# Single layers: mean nearest-neighbour distance and energy above the bulk

The table lists the mean nearest-neighbour distance and energy above the bulk of 10 single layers. All values were calculated with PET-OMAD-S+D3(BJ) in UPET 0.3.1.

```
crystal    mean nearest-neighbour distance (Å)  energy above the bulk (J/m²)
HfS2                                    2.5233                          0.65
AlClO                                   2.0059                          0.30
MgCl2                                   2.4857                          0.28
WO2                                     2.0330                          0.59
ZrPtSe2S2                               2.4632                          0.75
YBi2SbS6                                2.6517                          0.52
TiSnF8                                  1.8722                          0.31
CdCl2                                   2.6194                          0.28
ScGaS3                                  2.3166                          0.67
InSe                                    2.6269                          0.49
```

Sort the crystals by energy above the bulk. The mean nearest-neighbour distance then rises and falls without a clear trend.